Calculated change in volume per atom and distance to the site's neighbours for chlorine-doped crystals

The change in volume per atom and distance to the site's neighbours in the following table were computed in UPET 0.3.1 with PET-MAD-S 1.6, for 19 chlorine-doped crystals.

| crystal | crystal structure | defect | change in volume (%) | mean distance to neighbours (Å) |
|---|---|---|---|---|
| In2TeC | R3m | Cl-doped, cell of 28 atoms | −0.966 | 2.911 |
| ZnCdTe2 | P3m1 | Cl-doped, cell of 36 atoms | −0.445 | 2.855 |
| SnTe | rock salt | Cl-doped, cell of 32 atoms | −0.020 | 3.248 |
| CdS | NiAs type | Cl-doped, cell of 36 atoms | 0.028 | 2.879 |
| ZnSe | Imm2 | Cl-doped, −0.75% biaxial strain in the (110) plane, cell of 32 atoms | 0.183 | 2.575 |
| Cu3AsSe4 | I-42m | Cl-doped, cell of 32 atoms | 0.184 | 2.541 |
| Cu3Se2S | Cmcm | Cl-doped, cell of 36 atoms | 0.252 | 2.497 |
| ZnCd3S4 | P-43m | Cl-doped, cell of 32 atoms | 0.801 | 2.714 |
| Ga7Te10 | R32 | Cl-doped, cell of 34 atoms | 0.806 | 2.864 |
| Pb3SeS2 | P-3m1 | Cl-doped, cell of 24 atoms | 0.975 | 3.115 |
| Ir3S8 | R-3 | Cl-doped, cell of 33 atoms | 0.992 | 2.532 |
| Zr2SnC | P6_3/mmc | Cl-doped, cell of 32 atoms | 1.634 | 2.506 |
| Pb2SeS | P4/mmm | Cl-doped, cell of 32 atoms | 1.803 | 3.220 |
| Ti7WC4 | R3m | Cl-doped, cell of 24 atoms | 2.231 | 2.283 |
| InN | wurtzite | Cl-doped, cell of 36 atoms | 3.156 | 2.617 |
| WN | WC type | Cl-doped, cell of 36 atoms | 3.629 | 2.423 |
| NbW2CN2 | P-6m2 | Cl-doped, cell of 24 atoms | 3.638 | 2.374 |
| MgZnAl4O8 | F-43m | Cl-doped, cell of 28 atoms | 4.644 | 2.330 |
| NbMoB4 | Pmmm | Cl-doped, cell of 24 atoms | 7.192 | 2.252 |

The smallest change in volume per atom belongs to Cl-doped In2TeC, at −0.966 %. The largest belongs to Cl-doped NbMoB4, at 7.192 %. The change in volume per atom and the distance to the site's neighbours mostly move in opposite directions here: when the change in volume per atom is larger, the distance to the site's neighbours tends to be smaller. Cl-doped Pb2SeS and Cl-doped ZnSe go against this. The change in volume per atom of Cl-doped Pb2SeS is larger (1.803 % against 0.183 %), but its distance to the site's neighbours is larger than that of Cl-doped ZnSe (3.220 Å against 2.575 Å).